### Calculated work function and density of states near the Fermi level for films that contain tellurium

Here we look at 15 films that contain tellurium. Their work function and density of states near the Fermi level were calculated with HSE06 in the unnamed plane-wave code and are given in the table. The calculations start from structures that had already been relaxed with r2SCAN.

| crystal | crystal structure | film | work function (eV) | DOS within 0.2 eV of the Fermi level (states/eV per atom) |
|---|---|---|---|---|
| Sb3Te2(10-11) | R-3m | 10.9 Å | 4.91 | 0.20 |
| La2SbTe3(100) | P4/nmm | 6.6 Å | 4.22 | 0.42 |
| Y5AuTe4(001) | I4/m | 9.1 Å | 3.20 | 0.49 |
| Cu2GeTe3(010) | Imm2 | 12.6 Å | 4.74 | 0.06 |
| Ag4TeSe5(110) | I4/m | 12.3 Å | 5.10 | 0.42 |
| AuPd2Te6(11-20) | P-31m | 14.2 Å | 4.61 | 0.28 |
| Pd2Te3(11-20) | R-3 | 10.6 Å | 5.12 | 0.35 |
| BaMo3Te3(0001) | P6_3/m | 11.4 Å | 3.24 | 0.41 |
| Cu2SnTe3(100) | Imm2 | 8.6 Å | 5.30 | 0.31 |
| Cu2SiTe3(100) | Imm2 | 6.3 Å | 5.53 | 0.68 |
| ScTe(11-20) | NiAs type | 10.1 Å | 3.27 | 0.52 |
| Sc5GeTe4(100) | I4/m | 4.6 Å | 3.49 | 0.39 |
| La4InTe3(100) | I4/mmm | 12.8 Å | 3.10 | 0.32 |
| In3SbTe2(100) | Immm | 8.6 Å | 4.48 | 0.22 |
| La2BiTe(101) | I4_1/amd | 11.6 Å | 3.20 | 0.35 |

Sorting by density of states near the Fermi level leaves the work function without a clear pattern. The density of states near the Fermi level spans from 0.06 states/eV per atom for Cu2GeTe3(010) to 0.68 states/eV per atom for Cu2SiTe3(100).